# Computed shear modulus and volume per atom for crystals of space group Pmmm

Calculated values of shear modulus and volume per atom for 11 crystals of space group Pmmm are collected in the table. The calculations used PBEsol in GPAW 26.7.0.

```
crystal     shear modulus (GPa)  volume per atom (Å³)
CsPbI2Cl                   6.02                42.162
AlCu2Au                   39.37                13.704
CsSnI2Cl                   7.36                40.634
KNaTaNbO6                115.14                12.463
BaSrHfTiO6               106.27                13.218
TaCoRhRu                 149.24                13.489
ZrTiSi2                   50.90                15.815
ZrTa3C4                  222.20                11.334
TiVGe2                    61.64                14.766
CsGeI2Cl                  11.54                36.157
TaNbW2                    82.54                16.459
```

As a rule, a larger volume per atom goes with a lower shear modulus in this table. Compare TaNbW2 with AlCu2Au: TaNbW2 has the larger volume per atom, 16.459 Å³ against 13.704 Å³, and still its shear modulus (82.54 GPa) is higher than that of AlCu2Au (39.37 GPa). A clear contrast appears between AlCu2Au and TaCoRhRu: nearly equal in volume per atom (13.704 Å³, 13.489 Å³), they differ in shear modulus (39.37 GPa, 149.24 GPa). Of the crystals in the table, ZrTa3C4 has the highest shear modulus, 222.20 GPa, and CsPbI2Cl the lowest shear modulus, 6.02 GPa. In the series CsGeI2Cl 11.54 GPa, CsSnI2Cl 7.36 GPa, CsPbI2Cl 6.02 GPa, one element is replaced by the next one down its group each time, and the shear modulus decreases at each step.